## Young's modulus, formation energy and elastic constant C13 for a set of crystals of space group R3m that contain platinum

Calculations with PET-OMat-S in UPET were performed for 7 crystals of space group R3m that contain platinum, and the resulting Young's modulus, formation energy and elastic constant C13 are collected in the table below.

```
crystal     Young's modulus (GPa)  formation energy (eV/atom)  C13 (GPa)
Au3Pt4                      88.80                       0.009     151.84
GdYPt2Sn2                   49.65                      −1.008      77.87
Co2NiPtSi8                 128.21                      −0.424     112.91
LiIn3Pt2                    41.70                      −0.498      61.75
Co2Ni2Pt                   253.46                       0.037     103.78
Co2PtRuSi8                 121.36                      −0.408     131.15
Y2Pt2SiTe                   84.96                      −1.070      63.34
```

The elastic constant C13 ranges from 61.75 GPa for LiIn3Pt2 to 151.84 GPa for Au3Pt4. Crystals with a higher formation energy mostly have a higher elastic constant C13 as well. An exception is found in Co2Ni2Pt and Co2PtRuSi8: Co2Ni2Pt has the higher formation energy of the two (0.037 eV/atom against −0.408 eV/atom), yet its elastic constant C13 is lower than that of Co2PtRuSi8 (103.78 GPa against 131.15 GPa).